### Computed electron affinity, minimum direct gap and mean nearest-neighbour distance of films that contain aluminium

The values in the table were obtained from r2SCAN calculations in VASP and cover the electron affinity, minimum direct gap and mean nearest-neighbour distance of 10 films that contain aluminium.

| crystal | crystal structure | film | electron affinity (eV) | minimum direct gap (eV) | mean nearest-neighbour distance (Å) |
|---|---|---|---|---|---|
| AlBN2(010) | Cm | 5.3 Å | 2.776 | 2.5 | 1.5230 |
| Al2O3(11-20) | R3m | 9.1 Å | 2.853 | 4.3 | 1.7940 |
| Al3InN4(010) | Cm | 4.8 Å | 3.886 | 1.5 | 1.8572 |
| Al4PN3(11-20) | P3m1 | 6.5 Å | 3.133 | 1.9 | 1.8794 |
| ScAl2InN4(11-20) | P3m1 | 8.3 Å | 3.070 | 1.8 | 1.9066 |
| CaAl2O4(010) | P2_1/m | 3.8 Å | 1.243 | 4.5 | 1.9180 |
| Al3SbPN(010) | Cm | 7.3 Å | 3.774 | 1.4 | 2.0676 |
| MgAl2C2(10-11) | P-3m1 | 10.5 Å | 1.768 | 2.1 | 2.0719 |
| AlGa2As2P(010) | Cm | 4.0 Å | 3.617 | 2.3 | 2.3300 |
| Al2GaSb3(11-20) | P3m1 | 6.5 Å | 4.771 | 0.6 | 2.6594 |

The electron affinity ranged from 1.243 eV for CaAl2O4(010) to 4.771 eV for Al2GaSb3(11-20), so these two crystals had the smallest and the largest electron affinity in the set. A larger electron affinity tended to go with a smaller minimum direct gap in this set. The tendency did not hold for Al2O3(11-20) and MgAl2C2(10-11). Although the electron affinity of Al2O3(11-20) was larger (2.853 eV, compared with 1.768 eV), its minimum direct gap came out larger (4.3 eV, compared with 2.1 eV).